Calculated substitution energy, change in volume per atom and distance to the site's neighbours are given here for 11 rhenium-doped crystals. The method is r2SCAN+rVV10, and the program is the unnamed code.

| crystal | crystal structure | defect | substitution energy (eV) | change in volume (%) | mean distance to neighbours (Å) |
|---|---|---|---|---|---|
| TaMoS4 | P-6m2 | Re-doped, cell of 24 atoms | 1.4 | -1.282 | 2.40 |
| Ni | fcc | Re-doped, cell of 27 atoms | 0.5 | 1.501 | 2.47 |
| BiFeO3 | R3c | Re-doped, cell of 40 atoms | 1.7 | 0.892 | 2.00 |
| HfO2 | P4_2/nmc | Re-doped, cell of 48 atoms | 8.5 | -0.933 | 1.99 |
| LaNbO4 | I4_1/a | Re-doped, cell of 48 atoms | 5.7 | -0.049 | 1.85 |
| WMo3Te4S4 | P3m1 | Re-doped, cell of 36 atoms | 1.6 | -0.146 | 2.54 |
| SiGe | zinc blende | Re-doped, cell of 54 atoms | 3.4 | 0.279 | 2.41 |
| GaN | wurtzite | Re-doped, cell of 36 atoms | 5.4 | 1.201 | 2.02 |
| Rb3Cr2Cl9 | P6_3/mmc | Re-doped, cell of 28 atoms | 3.7 | 0.168 | 2.39 |
| WMoTe2S2 | P-6m2 | Re-doped, −1.6% biaxial strain in the (0001) plane, cell of 24 atoms | 1.7 | -0.331 | 2.41 |
| Mn2Al | I4/mmm | Re-doped, cell of 27 atoms | -0.1 | 1.738 | 2.47 |

The substitution energy is highest for Re-doped HfO2 (8.5 eV). It is lowest for Re-doped Mn2Al (-0.1 eV). Crystals with a larger distance to the site's neighbours mostly have a lower substitution energy. The rule has exceptions.

Compare Re-doped Rb3Cr2Cl9 with Re-doped BiFeO3. The distance to the site's neighbours of Re-doped Rb3Cr2Cl9 is larger: 2.39 Å against 2.00 Å. The substitution energy of Re-doped Rb3Cr2Cl9 is higher: 3.7 eV against 1.7 eV. The crystals Re-doped BiFeO3 and Re-doped GaN have nearly the same distance to the site's neighbours, 2.00 Å and 2.02 Å. Their substitution energy differs clearly, with 1.7 eV for Re-doped BiFeO3 and 5.4 eV for Re-doped GaN. The defects are neutral. Their energies refer to atoms exchanged with the pure elements.